## Calculated density of states near the Fermi level and maximum atomic spin moment, single layers

Calculations with LDA in SIESTA 5.4.2 gave the density of states near the Fermi level and maximum atomic spin moment of 13 single layers, which are listed in the table. The crystal structures had been relaxed with PBE+D3(BJ) before these calculations.

```
crystal,DOS within 0.2 eV of the Fermi level (states/eV per atom),max. spin moment of an atom (μB)
Hf2VSe2S4,0.50,1.1
NaTiWO4,0.51,0.5
VMn2SbTe5,0.70,4.1
ScCuAsCl,1.00,0.0
NiPS3,0.64,0.0
MgCuBr3Cl,0.78,0.0
Mn2FeO6,0.68,2.7
VBrO,0.86,1.9
Hf2VSe6,0.53,1.2
HfVS4,0.53,1.0
HfVSe4,0.51,1.2
NbVS4,0.86,0.5
HfVTe4,0.59,1.6
```

Across these crystals, the maximum atomic spin moment and the density of states near the Fermi level varied without any clear relation to each other.